Substitution energy, density of states near the Fermi level and change in volume per atom for a set of vanadium-doped crystals

For 9 vanadium-doped crystals we calculated the substitution energy, density of states near the Fermi level and change in volume per atom with HSE06, running the unnamed code, and the results are summarised below.

```json
[
  {"crystal": "NbRu3", "crystal structure": "Cu3Au type", "defect": "V-doped, cell of 32 atoms", "substitution energy (eV)": 0.41, "DOS within 0.4 eV of the Fermi level (states/eV per atom)": 0.823, "change in volume (%)": -0.9},
  {"crystal": "Ta2GaC", "crystal structure": "P6_3/mmc", "defect": "V-doped, cell of 32 atoms", "substitution energy (eV)": 0.21, "DOS within 0.4 eV of the Fermi level (states/eV per atom)": 0.298, "change in volume (%)": -1.0},
  {"crystal": "Pd", "crystal structure": "fcc", "defect": "V-doped, cell of 27 atoms", "substitution energy (eV)": -2.30, "DOS within 0.4 eV of the Fermi level (states/eV per atom)": 1.121, "change in volume (%)": -0.7},
  {"crystal": "Nb3S4", "crystal structure": "P6_3/m", "defect": "V-doped, cell of 28 atoms", "substitution energy (eV)": 0.41, "DOS within 0.4 eV of the Fermi level (states/eV per atom)": 0.308, "change in volume (%)": -1.1},
  {"crystal": "Ta2Ni3", "crystal structure": "P4/nmm", "defect": "V-doped, cell of 40 atoms", "substitution energy (eV)": 0.69, "DOS within 0.4 eV of the Fermi level (states/eV per atom)": 0.333, "change in volume (%)": -0.9},
  {"crystal": "TiAg", "crystal structure": "P4/nmm", "defect": "V-doped, cell of 32 atoms", "substitution energy (eV)": 0.81, "DOS within 0.4 eV of the Fermi level (states/eV per atom)": 0.384, "change in volume (%)": -0.9},
  {"crystal": "Ta3Au", "crystal structure": "Pm-3n", "defect": "V-doped, cell of 32 atoms", "substitution energy (eV)": -0.54, "DOS within 0.4 eV of the Fermi level (states/eV per atom)": 0.799, "change in volume (%)": -0.7},
  {"crystal": "TiSi2", "crystal structure": "Fddd", "defect": "V-doped, cell of 36 atoms", "substitution energy (eV)": 0.21, "DOS within 0.4 eV of the Fermi level (states/eV per atom)": 0.263, "change in volume (%)": -1.0},
  {"crystal": "NbIr", "crystal structure": "P4/mmm", "defect": "V-doped, cell of 32 atoms", "substitution energy (eV)": -0.09, "DOS within 0.4 eV of the Fermi level (states/eV per atom)": 0.636, "change in volume (%)": -0.6}
]
```

Crystals with a higher density of states near the Fermi level tend to have a larger change in volume per atom as well. Not every pair fits. V-doped NbRu3 has a density of states near the Fermi level of 0.823 states/eV per atom and V-doped NbIr one of 0.636 states/eV per atom, yet the change in volume per atom of V-doped NbRu3 (−0.9 %) is smaller than that of V-doped NbIr (−0.6 %). At the top end, V-doped Pd reaches a density of states near the Fermi level of 1.121 states/eV per atom, and at the bottom end V-doped TiSi2 has 0.263 states/eV per atom.